We computed the density and volume per atom of 7 crystals of space group P1 that contain arsenic with PBE in the unnamed plane-wave code. The values are listed below. No calculation is needed for the mean atomic mass, which follows from the formula.

\begin{tabular}{lrrr}
\hline
crystal & mean atomic mass (u) & density (g/cm³) & volume per atom (Å³) \\
\hline
TaAs & 128 & 11.4 & 18.61 \\
As & 75 & 4.6 & 27.08 \\
Ta3Au2AsO13 & 64 & 7.7 & 13.86 \\
GaAlAs2 & 62 & 4.3 & 23.59 \\
Al3Ga2As5 & 60 & 4.2 & 23.61 \\
Al5GaAs6 & 55 & 3.8 & 23.55 \\
B3As & 27 & 3.8 & 11.62 \\
\hline
\end{tabular}

Looking down the table, one sees that the mean atomic mass mostly follows the density: crystals with a higher density usually have a higher mean atomic mass. A comparison of Ta3Au2AsO13 with As runs against this tendency: Ta3Au2AsO13 has a higher density (7.7 g/cm³ against 4.6 g/cm³), and yet its mean atomic mass, 64 u, is lower than the 75 u of As. Its heavier atoms would make As denser, but its volume per atom of 27.08 Å³, against 13.86 Å³ for Ta3Au2AsO13, more than offsets this. Density is mean atomic mass divided by volume per atom, which explains the result completely.

Since PBE usually gives slightly larger volumes than measured, the densities it gives are slightly too low.